Results for Debye temperature and elastic constant C11 of crystals that contain chlorine

Calculated values of the Debye temperature and elastic constant C11 are reported here for 11 crystals that contain chlorine. All calculations were carried out in VASP 6.6.1 at the PBEsol level.

```
crystal,elastic Debye temperature (K),C11 (GPa)
Na2HCl (R-3m),343.1,40
Co2NCl (P-4m2),341.3,234
K2Na3Cl5 (I4/mmm),268.6,36
MnInCl3 (R3m),233.4,57
BaCl2 (fluorite),200.1,57
CuCl (wurtzite),199.6,73
Li2Ag2BrCl3 (R3m),196.6,55
Rb2ZrCl6 (Fm-3m),161.5,20
Cs3MgCl5 (I4/mcm),155.9,19
Cs3CdCl5 (I4/mcm),140.2,18
Cs2PtCl6 (Fm-3m),135.3,19
```

The highest Debye temperature in the table is found for Na2HCl (343.1 K), the lowest for Cs2PtCl6 (135.3 K). Where the Debye temperature is higher, the elastic constant C11 is mostly higher too. This tendency is not followed by Na2HCl and CuCl. Although Na2HCl has the higher Debye temperature (343.1 K, compared with 199.6 K for CuCl), its elastic constant C11 of 40 GPa is lower than the 73 GPa of CuCl. The Debye temperature is nearly the same for Na2HCl (343.1 K) and Co2NCl (341.3 K), but the elastic constant C11 differs clearly: 40 GPa against 234 GPa.